# Crystals of two elements: density of states near the Fermi level and degree of spin polarisation near the Fermi level

We calculated the density of states near the Fermi level and degree of spin polarisation near the Fermi level of 8 crystals of two elements with revPBE, using GPAW 26.7.0, and the results are listed below. We did not relax the structures with the same method. They had already been relaxed with PBEsol. We list the mean atomic mass for reference. It is obtained from the formula alone.

```
crystal            DOS within 0.2 eV of the Fermi level (states/eV per atom)  degree of spin polarisation (%)  mean atomic mass (u)
TiAu2 (I4/mmm)                                                           0.6                               39                 147.3
Fe4N (Pm-3m)                                                             1.3                               35                  47.5
Fe3Pd (P-6m2)                                                            1.2                               63                  68.5
AlFe (CsCl type)                                                         1.1                               73                  41.4
VPt3 (Cu3Au type)                                                        1.1                               72                 159.0
Zn4Fe3 (C2/m)                                                            0.5                               30                  61.3
Ru3Si (Fm-3m)                                                            1.3                                8                  82.8
FePb (P2_13)                                                             1.1                               56                 131.5
```

Knowing the degree of spin polarisation near the Fermi level of one of these crystals tells you little about its density of states near the Fermi level. The highest degree of spin polarisation near the Fermi level in the table belongs to AlFe (73 %). The lowest degree of spin polarisation near the Fermi level belongs to Ru3Si (8 %).